## Minimum direct gaps of crystals with the rock-salt structure

The table lists the minimum direct gaps of 8 crystals with the rock-salt structure, calculated with PBEsol+SOC in FLEUR MaX-R8.1. The crystal structures come from an earlier relaxation with PBEsol. The mean atomic mass does not come from the calculations. It follows directly from the formula.

```
crystal  minimum direct gap (eV)  mean atomic mass (u)
MgO                          4.6                    20
ZnO                          2.3                    41
NaBr                         3.9                    51
KBr                          4.2                    60
RbBr                         4.1                    83
AgBr                         2.4                    94
SrTe                         2.1                   108
SnTe                         0.2                   123
```

MgO has the largest minimum direct gap in the table, at 4.6 eV, and SnTe the smallest, at 0.2 eV. The mean atomic mass and the minimum direct gap mostly move in opposite directions across the table.

The trend fails for RbBr against ZnO: RbBr leads in mean atomic mass (83 u against 41 u), but its minimum direct gap is larger (4.1 eV against 2.3 eV). Moving one element down its group, the minimum direct gap shows no steady trend: NaBr 3.9 eV, KBr 4.2 eV, RbBr 4.1 eV. Crystals that contain bromine, 4 in all, average 3.6 eV in minimum direct gap, against 2.3 eV for the remainder.